Calculated minimum direct gap, ionisation energy and surface energy of films with (110) faces

Below are 12 films with (110) faces with their minimum direct gap, ionisation energy and surface energy. I computed every value in GPAW at the PBEsol level.

| crystal | crystal structure | film | minimum direct gap (eV) | ionisation energy (eV) | surface energy (J/m²) |
|---|---|---|---|---|---|
| Na2HF(110) | P4/mmm | 9.4 Å | 3.795 | 4.36 | 0.243 |
| CsI(110) | CsCl type | 12.7 Å | 3.478 | 4.97 | 0.129 |
| GaB2As3(110) | Cmc2_1 | 5.4 Å | 1.026 | 5.25 | 0.958 |
| LiTeH(110) | Pmc2_1 | 3.7 Å | 3.224 | 5.29 | 0.175 |
| CsCl(110) | CsCl type | 8.6 Å | 4.374 | 5.42 | 0.169 |
| CdSe(110) | zinc blende | 8.6 Å | 1.353 | 5.70 | 0.337 |
| GeSe2(110) | I-42d | 10.2 Å | 1.404 | 6.07 | 0.523 |
| NaCl(110) | rock salt | 4.0 Å | 4.552 | 6.49 | 0.306 |
| MgV2O6(110) | C2/m | 13.0 Å | 2.241 | 7.49 | 0.610 |
| Zn2SiO4(110) | I-42d | 5.0 Å | 2.796 | 7.64 | 0.820 |
| GeO2(110) | rutile | 15.7 Å | 1.430 | 7.82 | 1.111 |
| SnSiO4(110) | C222_1 | 10.2 Å | 2.735 | 8.37 | 0.441 |

- Of all the crystals here, GeO2(110) has the highest surface energy (1.111 J/m²) and CsI(110) the lowest surface energy (0.129 J/m²).
- I see a tendency for crystals with a higher surface energy to have a smaller minimum direct gap, with some exceptions.
- Zn2SiO4(110) has a higher surface energy than CdSe(110) (0.820 J/m² against 0.337 J/m²), yet its minimum direct gap is larger (2.796 eV against 1.353 eV).